The data set covers 12 point defects in crystals that contain phosphorus. For each crystal it gives maximum shift of a host atom and maximum gap near the Fermi level, calculated with PBE using VASP 6.6.1.

```
crystal      crystal structure                                               defect  max. shift of a host atom (Å)  max. gap near the Fermi level (eV)
Al3GaP2N2                   Pm           P vacancy (next to 4 Al), cell of 31 atoms                           0.33                                 0.3
Ga4As3P                  P-43m                    Cu interstitial, cell of 33 atoms                           0.07                                 0.4
GaP                zinc blende                    Cu interstitial, cell of 33 atoms                           0.05                                 1.0
Al3Ga2As2P3               Imm2    Ga-on-Al antisite (site 2 of 2), cell of 30 atoms                           0.01                                 1.5
AlInAsP                    R3m                     O interstitial, cell of 29 atoms                           0.46                                 0.7
Al2GaP3                   Imm2                     H interstitial, cell of 31 atoms                           0.91                                 1.2
AlGa4P5                     Cm            P vacancy (site 4 of 5), cell of 29 atoms                           0.43                                 0.9
Mg3P2                     Ia-3                    Mg interstitial, cell of 41 atoms                           0.25                                 1.5
OsP2                      Pnnm                     H interstitial, cell of 25 atoms                           0.12                                 0.8
MgMo2P2O10                  P1            P vacancy (site 1 of 2), cell of 29 atoms                           0.52                                 1.9
Al3As2P                   P3m1  Al vacancy (next to 3 As and 1 P), cell of 23 atoms                           0.10                                 1.1
MgSnP2                   I-42d                          P vacancy, cell of 31 atoms                           0.36                                 0.7
```

In this table, maximum shift of a host atom and maximum gap near the Fermi level show no clear relation.